# Calculated density, mean nearest-neighbour distance, Poisson's ratio and Young's modulus for crystals that contain molybdenum

Collected here are 14 crystals that contain molybdenum together with their density, mean nearest-neighbour distance, Poisson's ratio and Young's modulus, as calculated in VASP with PBEsol.

```
crystal     structure  density (g/cm³)  mean nearest-neighbour distance (Å)  Poisson's ratio  Young's modulus (GPa)
MoN          wurtzite             7.90                                 1.97           0.4025                  163.7
TiCu2Mo          Pmmm             8.38                                 2.58           0.3506                  160.8
Mo3PC2            R32             8.19                                 2.24           0.2469                  464.2
In2MoO6         P-31m             6.58                                 1.98           0.2952                  241.0
WMo3Si8          Immm             7.24                                 2.59           0.1660                  447.2
WMoO6            Amm2             5.57                                 1.80           0.3080                  167.3
W3Mo            Fm-3m            17.21                                 2.73           0.2946                  389.0
TaMo        CsCl type            14.09                                 2.77           0.3401                  238.6
TiMo2     cubic Laves             8.05                                 2.74           0.3539                  182.3
Ta2Mo3         I4/mmm            13.37                                 2.73           0.3157                  282.4
Ti2RuMo2       I4/mmm             8.71                                 2.65           0.2859                  285.4
NbMoSi4          C2/m             6.01                                 2.62           0.1907                  370.9
Ni8WMo           P4/m            11.06                                 2.50           0.3235                  272.9
MoSiGe         P3_212             7.76                                 2.60           0.2224                  333.3
```

At 464.2 GPa, the Young's modulus of Mo3PC2 is the highest in the table. At the other end stands TiCu2Mo, whose Young's modulus of 160.8 GPa is the lowest. Crystals with a higher Poisson's ratio tend to have a lower Young's modulus.

Not every pair fits, however. Compared with NbMoSi4, Mo3PC2 has the higher Poisson's ratio, 0.2469 against 0.1907, and still its Young's modulus of 464.2 GPa is higher than the 370.9 GPa of NbMoSi4. W3Mo and MoSiGe likewise break the trend: W3Mo has the higher Poisson's ratio (0.2946 against 0.2224), yet its Young's modulus of 389.0 GPa is higher than the 333.3 GPa found for MoSiGe. The mean Young's modulus is 383.8 GPa for the 3 crystals that contain silicon and 258.9 GPa for those that do not. Although the Poisson's ratio of In2MoO6 (0.2952) is close to that of W3Mo (0.2946), their Young's moduli differ clearly: 241.0 GPa against 389.0 GPa.